This screening covered 19 point defects in crystals that contain platinum. Their maximum atomic spin moment and density of states near the Fermi level were computed with PBEsol in the unnamed code and are collected in the table.

| crystal | crystal structure | defect | max. spin moment of an atom (μB) | DOS within 0.4 eV of the Fermi level (states/eV per atom) |
|---|---|---|---|---|
| Ni3Pt | Cu3Au type | Ir-doped, cell of 32 atoms | 0.7 | 1.547 |
| NbCo4Pt | F-43m | Pt-on-Co antisite, cell of 24 atoms | 1.1 | 1.370 |
| Co3Ni3Pt2 | Pmmm | 16.7% Pd | 1.9 | 1.218 |
| CoPt | P4/mmm | Ru-doped, cell of 32 atoms | 2.0 | 1.188 |
| Co2NiPt | Pmmm | Ni-on-Co antisite, cell of 32 atoms | 1.8 | 1.158 |
| FeNi6Pt | P4/mmm | Fe-on-Ni antisite (next to 8 Ni and 4 Pt), cell of 32 atoms | 2.8 | 1.137 |
| MnFe3Ni2Pt2 | Pmmm | Cu-doped, cell of 32 atoms | 2.9 | 1.118 |
| FeNi4Pd2Pt | Pmm2 | Ni vacancy (site 2 of 4), −0.5% biaxial strain in the (010) plane, cell of 31 atoms | 2.9 | 1.115 |
| FeCoPt2 | Cmmm | 25% Ni | 3.0 | 1.012 |
| VPt3 | I4/mmm | 3.7% Au | 0.6 | 0.926 |
| Fe3Ni4Pd3Pt2 | P2/m | Mn-doped, cell of 24 atoms | 3.2 | 0.917 |
| Fe2Ni3Pt3 | Pmm2 | 8.33% Pd | 3.0 | 0.912 |
| Fe5Ni4Pt | P4/mmm | 10% Mn | 2.8 | 0.890 |
| Fe9CoPt2 | P2/m | 11.1% Mn | 3.0 | 0.838 |
| Fe3Ni8Pt | Pmmm | 12.5% Co | 2.9 | 0.837 |
| MnPt3 | Cu3Au type | Sb-doped, cell of 32 atoms | 3.8 | 0.652 |
| Sc2MnPt9 | P4/mmm | H interstitial, cell of 25 atoms | 3.8 | 0.635 |
| MnGaPt | P6_3/mmc | Ga vacancy, cell of 35 atoms | 3.4 | 0.600 |
| In2Pt | antifluorite | Mn-doped, cell of 24 atoms | 3.1 | 0.432 |

Ir-doped Ni3Pt has the highest density of states near the Fermi level in the set, at 1.547 states/eV per atom, while the lowest density of states near the Fermi level belongs to Mn-doped In2Pt, at 0.432 states/eV per atom. Where the density of states near the Fermi level is higher, the maximum atomic spin moment is usually smaller. The rule does not hold for every pair. Although Ru-doped CoPt has the higher density of states near the Fermi level (1.188 states/eV per atom, compared with 0.926 states/eV per atom for VPt3 with 3.7% Au), its maximum atomic spin moment of 2.0 μB is larger than the 0.6 μB of VPt3 with 3.7% Au. The tendency fails for FeCoPt2 with 25% Ni and Fe5Ni4Pt with 10% Mn as well. Although FeCoPt2 with 25% Ni is the one with the higher density of states near the Fermi level, at 1.012 states/eV per atom versus 0.890 states/eV per atom, its maximum atomic spin moment of 3.0 μB is larger than the 2.8 μB of Fe5Ni4Pt with 10% Mn. Compare VPt3 with 3.7% Au (density of states near the Fermi level 0.926 states/eV per atom, maximum atomic spin moment 0.6 μB) with Fe2Ni3Pt3 with 8.33% Pd (density of states near the Fermi level 0.912 states/eV per atom, maximum atomic spin moment 3.0 μB). The density of states near the Fermi level nearly agrees, while the maximum atomic spin moment does not. Among the crystals that contain manganese, 4 in number, the mean density of states near the Fermi level is 0.751 states/eV per atom, against 1.033 states/eV per atom among the others.